The table lists Debye temperature, elastic constant C11, density and longitudinal speed of sound for 9 crystals of space group P-43m. I calculated every value with SevenNet-0, running SevenNet 0.13.0.

```
crystal   elastic Debye temperature (K)  C11 (GPa)  density (g/cm³)  longitudinal speed of sound (km/s)
Al4AsP3                          427.35      118.2             2.67                                7.02
Si5Ge3                           385.52      119.9             3.46                                6.04
BeCu3S4                          296.89      114.3             4.01                                5.58
Mg4Se3S                          278.79       62.1             2.92                                4.96
GaIn3As4                         213.73       67.3             5.26                                3.71
Ga4Sb3P                          196.13       61.2             5.11                                3.60
Ge3Sn5                           156.55       55.1             5.30                                3.26
GaIn3Sb4                         156.32       49.7             5.36                                3.15
ZnCd3Te4                         143.05       44.1             5.48                                3.00
```

Where the density is higher, the longitudinal speed of sound tends to be lower. Si5Ge3 doesn't follow this. Its density is higher than that of Mg4Se3S (3.46 g/cm³ against 2.92 g/cm³), yet its longitudinal speed of sound, 6.04 km/s, is higher than the 4.96 km/s of Mg4Se3S. Looking at density, ZnCd3Te4 comes out highest at 5.48 g/cm³ and Al4AsP3 lowest at 2.67 g/cm³.